**A look at ionisation energy, electron affinity and minimum direct gap across films that contain zinc**

Below you'll find the ionisation energy, electron affinity and minimum direct gap of 13 films that contain zinc. Everything was calculated in CP2K 2026.2 at the PBEsol level. The structures themselves were relaxed beforehand with r2SCAN.

\begin{tabular}{lrrrrr}
\hline
crystal & crystal structure & film & ionisation energy (eV) & electron affinity (eV) & minimum direct gap (eV) \\
\hline
ZnCd2Hg3Te3S3(010) & Cm & 19.5 Å & 5.118 & 4.97 & 0.1 \\
MgZn2O3(010) & Imm2 & 19.4 Å & 6.249 & 4.85 & 1.4 \\
Zn2CdO3(110) & I4/mmm & 9.0 Å & 5.011 & 4.82 & 0.8 \\
InGaZnO4(11-20) & R3m & 8.3 Å & 6.098 & 4.80 & 1.4 \\
ZnSe(10-10) & P6\_3mc & 10.4 Å & 5.621 & 4.23 & 1.4 \\
MgZnO2(11-20) & R3m & 8.1 Å & 5.513 & 3.78 & 1.7 \\
Zn3SeS2(11-20) & P3m1 & 5.8 Å & 5.900 & 3.67 & 2.2 \\
Zn4SeS3(11-20) & P3m1 & 7.7 Å & 6.079 & 3.63 & 2.4 \\
MgZn4S5(11-20) & R3m & 7.8 Å & 6.187 & 3.59 & 2.6 \\
Zn3TeSeS(100) & Imm2 & 4.0 Å & 5.212 & 3.33 & 1.9 \\
MgZnTe2(11-20) & P3m1 & 6.6 Å & 5.613 & 3.33 & 2.3 \\
CaZn2P2(11-20) & P-3m1 & 8.0 Å & 4.258 & 2.97 & 1.3 \\
ZnSi2SnO6(001) & C2/c & 5.1 Å & 6.813 & 2.82 & 4.0 \\
\hline
\end{tabular}

The range of minimum direct gap runs from 0.1 eV for ZnCd2Hg3Te3S3(010) up to 4.0 eV for ZnSi2SnO6(001). Minimum direct gap and electron affinity mostly pull in opposite directions in this table. Zn3SeS2(11-20) and CaZn2P2(11-20) don't follow the trend. The minimum direct gap of Zn3SeS2(11-20) is 2.2 eV, that of CaZn2P2(11-20) 1.3 eV, yet Zn3SeS2(11-20) has the larger electron affinity: 3.67 eV against 2.97 eV.